### Work function and density of states near the Fermi level computed for films with (110) faces that contain silicon

This entry recorded the work function and density of states near the Fermi level of 9 films with (110) faces that contain silicon. All values were calculated at the RPBE level with SIESTA 5.4.2. The crystal structures had been relaxed beforehand with PBEsol.

```
crystal	crystal structure	film	work function (eV)	DOS within 0.2 eV of the Fermi level (states/eV per atom)
NiRuSi2(110)	P4/mmm	8.2 Å	4.47	0.55
MnFePdSi(110)	F-43m	4.1 Å	4.06	0.80
CoRuSi2(110)	P4/mmm	8.1 Å	4.47	0.39
CoMoSi(110)	half-Heusler	3.9 Å	4.29	1.14
NiIrSi2(110)	Pmm2	6.7 Å	4.60	0.40
CoSi2(110)	fluorite	9.4 Å	4.62	0.56
ZrSi(110)	NiAs type	9.6 Å	3.97	0.38
Mn2CdSi(110)	P4/mmm	3.9 Å	3.97	0.72
NiSi(110)	P2_13	9.5 Å	4.60	0.41
```

No crystal in the table exceeded CoMoSi(110) in density of states near the Fermi level, which came to 1.14 states/eV per atom, and none fell below ZrSi(110), at 0.38 states/eV per atom. No clear relation between the work function and the density of states near the Fermi level appeared in this table.